Calculations with PBE+D3(BJ) in CP2K give the ionisation energy and electron affinity of 9 films that contain germanium, collected in the table below. Structural relaxation was done beforehand, with PBEsol.

```
crystal           crystal structure              film  ionisation energy (eV)  electron affinity (eV)
MgGeN2(11-20)                  P3m1             8.0 Å                     5.0                    4.16
Ge2Sn(100)                     C2/m  18.9 Å, H-capped                     4.3                    4.28
Si2GeSnC2(11-20)               P3m1             7.0 Å                     4.5                    4.34
Na3AlGeSe(010)                 Ima2            13.8 Å                     2.7                    2.21
SiGe3Sn2(010)                    Cm   8.4 Å, H-capped                     4.6                    3.53
Si3GeC2(010)                     Cc            10.1 Å                     4.9                    4.84
SiGeO4(100)                  Pmn2_1             4.2 Å                     7.3                    7.03
GeO2(100)                    rutile            11.1 Å                     8.3                    6.25
Ge3Sn(10-10)                  P-3m1  10.8 Å, H-capped                     4.4                    4.06
```

As a rule, electron affinity and ionisation energy rise together in this table. Not every pair fits. With an electron affinity of 4.28 eV, Ge2Sn(100) is ahead of SiGe3Sn2(010) at 3.53 eV, but its ionisation energy of 4.3 eV is lower than the 4.6 eV of SiGe3Sn2(010). Looking at electron affinity alone, SiGeO4(100) leads with 7.03 eV, and Na3AlGeSe(010) trails with 2.21 eV.